## Calculated phonon-limited resistivity at 300 K, bulk modulus, Drude plasma energy and electron–phonon coupling constant for crystals with the Heusler structure

For 13 crystals with the Heusler structure we calculated the phonon-limited resistivity at 300 K, bulk modulus, Drude plasma energy and electron–phonon coupling constant with PBEsol in the unnamed code, and the table collects those values.

```
crystal  resistivity from phonons at 300 K (μΩ cm)  bulk modulus (GPa)  Drude plasma energy (eV)  electron–phonon coupling λ
Li2TiAl                                       47.7                61.7                     3.474                        0.41
MgScCu2                                       13.9                88.9                     5.593                        0.37
Al2NiAg                                        7.4               141.9                     7.113                        0.31
Al2CoAg                                       14.3               148.3                     6.013                        0.49
Al2NiCu                                        5.7               154.9                     7.183                        0.25
Ti2CuMo                                       17.1               170.1                     4.655                        0.33
AlGaNi2                                        7.4               176.2                     7.268                        0.36
Al2NiPt                                       10.1               187.4                     7.287                        0.57
PtWGe2                                        13.6               203.6                     5.057                        0.31
Al2CoRu                                        5.6               205.8                     5.673                        0.17
TiTaMo2                                       12.0               214.1                     7.908                        0.69
TaNbMo2                                        4.2               241.3                     8.246                        0.26
NbWMo2                                         5.0               267.8                     7.703                        0.29
```

The bulk modulus spans from 61.7 GPa for Li2TiAl up to 267.8 GPa for NbWMo2. A crystal with a higher phonon-limited resistivity at 300 K here usually has a lower bulk modulus, though it isn't a strict rule. If you compare PtWGe2 with Al2NiCu, it goes against the trend. PtWGe2 has the higher phonon-limited resistivity at 300 K (13.6 μΩ cm against 5.7 μΩ cm), and still its bulk modulus (203.6 GPa) is higher than that of Al2NiCu (154.9 GPa). Averaged over the 4 crystals that contain molybdenum, the bulk modulus is 223.3 GPa, while the others come to 152.1 GPa.